### Band gap, mean nearest-neighbour distance and effective electron mass for a set of crystals of space group R3m

In this exercise we examine 9 crystals of space group R3m. The table reports their band gap, mean nearest-neighbour distance and effective electron mass, each calculated with LDA as implemented in CP2K 2026.2.

| crystal | band gap (eV) | mean nearest-neighbour distance (Å) | electron mass (mₑ) |
|---|---|---|---|
| MnCdTeSe | 0.302 | 2.60 | 0.69 |
| B5Sb2P3 | 0.327 | 1.99 | 0.31 |
| HgPb3Se4 | 0.332 | 2.75 | 0.45 |
| B4AsP3 | 1.056 | 1.95 | 0.30 |
| Y3InSe3S3 | 1.286 | 2.68 | 0.50 |
| Al4GaAsP4 | 1.301 | 2.36 | 0.32 |
| Zn2SeS | 1.392 | 2.33 | 0.13 |
| Mg5Se4S | 2.318 | 2.52 | 0.18 |
| Mg5Se2S3 | 2.405 | 2.46 | 0.21 |

The band gap ranges from 0.302 eV for MnCdTeSe to 2.405 eV for Mg5Se2S3. A general tendency may be observed here: the larger the effective electron mass, the smaller, as a rule, the band gap. One exception is Y3InSe3S3. Its effective electron mass of 0.50 mₑ exceeds the 0.31 mₑ of B5Sb2P3, while its band gap, at 1.286 eV, is larger than that of B5Sb2P3, at 0.327 eV. For the 4 crystals that contain sulfur, the mean band gap amounts to 1.850 eV, compared with 0.664 eV for the remainder of the table. Measured band gaps are usually larger than those calculated with LDA. Whether each of these crystals can be made is not settled by calculations of this kind. Some of them exist only on paper.